**Computed bulk modulus, elastic constant C44 and mean nearest-neighbour distance for crystals that contain carbon**

Using SevenNet-0 in SevenNet, we calculated the bulk modulus, elastic constant C44 and mean nearest-neighbour distance of 17 crystals that contain carbon, and the results are listed below.

| crystal | structure | bulk modulus (GPa) | C44 (GPa) | mean nearest-neighbour distance (Å) |
|---|---|---|---|---|
| W3Mo2C5 | P-6m2 | 380.45 | 143 | 2.1963 |
| Ta3VC4 | Pm-3m | 335.71 | 83 | 2.2131 |
| Ta2VCN2 | P3m1 | 273.23 | 50 | 2.1879 |
| Hf3TiC3N | R3m | 254.85 | 146 | 2.2547 |
| HfTi2C3 | P-3m1 | 253.27 | 169 | 2.2142 |
| Ti4Ru2CN | P-3m1 | 252.83 | 56 | 2.2580 |
| NbC | zinc blende | 207.59 | 39 | 2.1055 |
| TaSi2C3 | P3m1 | 206.71 | 58 | 1.9315 |
| ErVC2 | R-3m | 193.63 | 82 | 2.2114 |
| Mn2FeSnC | P4/mmm | 193.44 | 35 | 2.1043 |
| Zr2TeC | P6_3/mmc | 125.44 | 72 | 2.5321 |
| GeSn6C5 | P3m1 | 115.83 | 36 | 2.2508 |
| Si3C | R3m | 105.11 | 44 | 2.0042 |
| LaNbInC | P6_3mc | 78.60 | 35 | 2.5268 |
| Si3SnC2 | P3m1 | 70.54 | 31 | 1.9858 |
| Na2PtC2 | P-3m1 | 35.35 | 8 | 1.9823 |
| CuSeCN | P6_3mc | 32.31 | 6 | 1.5140 |

On the whole, bulk modulus and elastic constant C44 go together here: where the bulk modulus is higher, the elastic constant C44 is usually higher too. Exceptions exist. Take Ta2VCN2: its bulk modulus, 273.23 GPa, is higher than that of ErVC2, 193.63 GPa. Yet its elastic constant C44, 50 GPa, is lower than that of ErVC2, 82 GPa. Likewise, the bulk modulus of NbC (207.59 GPa) is higher than that of Zr2TeC (125.44 GPa), yet the elastic constant C44 of NbC is lower, at 39 GPa against 72 GPa.